**Films that contain silicon: electron affinity, ionisation energy and band gap**

We calculated the electron affinity, ionisation energy and band gap of 7 films that contain silicon with PBEsol in VASP, and the results are listed below.

```
crystal	crystal structure	film	electron affinity (eV)	ionisation energy (eV)	band gap (eV)
HfSiC2(11-20)	P3m1	8.3 Å	3.088	4.022	0.93
K2SiF6(110)	Fm-3m	11.5 Å	1.362	8.331	6.97
SiGe5C6(10-10)	P31m	14.3 Å	4.231	4.524	0.29
Si3GeSn2(100)	I-4m2	4.1 Å, H-capped	3.505	4.844	1.34
SiGe(110)	zinc blende	5.9 Å, H-capped	3.243	4.689	1.45
SiO2(0001)	P3_221	7.3 Å	4.919	8.513	3.59
Si2Ge3Sn(010)	Cm	4.0 Å, H-capped	3.041	4.924	1.88
```

As a rule of thumb, the ionisation energy tends to be higher where the band gap is larger. There are exceptions. HfSiC2(11-20) goes against this: its band gap is larger than that of SiGe5C6(10-10) (0.93 eV against 0.29 eV), yet its ionisation energy is lower (4.022 eV against 4.524 eV). On average, the band gap is 1.24 eV for the 4 crystals that contain germanium and 3.83 eV for the rest.